We calculated the mean nearest-neighbour distance, formation energy, density and density of states near the Fermi level of 16 crystals of space group P4/mmm with PBE, using VASP. The table collects the results.

| crystal | mean nearest-neighbour distance (Å) | formation energy (eV/atom) | density (g/cm³) | DOS within 0.2 eV of the Fermi level (states/eV per atom) |
|---|---|---|---|---|
| La2TiVO6 | 2.121 | -3.06 | 6.446 | 0.467 |
| Y2TiMnO6 | 2.052 | -2.71 | 5.495 | 0.334 |
| Ca2TiSbO6 | 2.116 | -2.46 | 4.436 | 0.115 |
| TiMoPb2O6 | 2.135 | -1.96 | 8.576 | 0.291 |
| NaLaRu2O6 | 2.104 | -1.69 | 6.275 | 0.698 |
| Ba2TaAlSe6 | 2.737 | -1.15 | 5.893 | 0.220 |
| K2HgSnBr6 | 3.041 | -1.11 | 3.877 | 0.102 |
| TaIr | 2.813 | -0.59 | 19.212 | 0.741 |
| LaSn2Pb | 3.444 | -0.53 | 8.379 | 0.651 |
| MnFePt6 | 2.759 | -0.28 | 17.676 | 0.841 |
| MgAlNi6C2 | 2.043 | -0.22 | 6.486 | 0.554 |
| TiAl3 | 2.794 | -0.17 | 3.242 | 0.763 |
| TiMo5 | 2.726 | -0.09 | 9.232 | 0.552 |
| Ti2Co5NiMo2 | 2.531 | -0.07 | 8.294 | 0.997 |
| Mn2CoNi | 2.498 | -0.04 | 7.790 | 0.729 |
| Fe2Co2NiPt | 2.457 | -0.02 | 10.964 | 0.893 |

Crystals with a higher formation energy mostly have a higher density of states near the Fermi level too. Compare K2HgSnBr6 and La2TiVO6. The formation energy of K2HgSnBr6 is higher, -1.11 eV/atom against -3.06 eV/atom, but its density of states near the Fermi level is lower: 0.102 states/eV per atom against 0.467 states/eV per atom. The density of states near the Fermi level ranges from 0.102 states/eV per atom for K2HgSnBr6 up to 0.997 states/eV per atom for Ti2Co5NiMo2.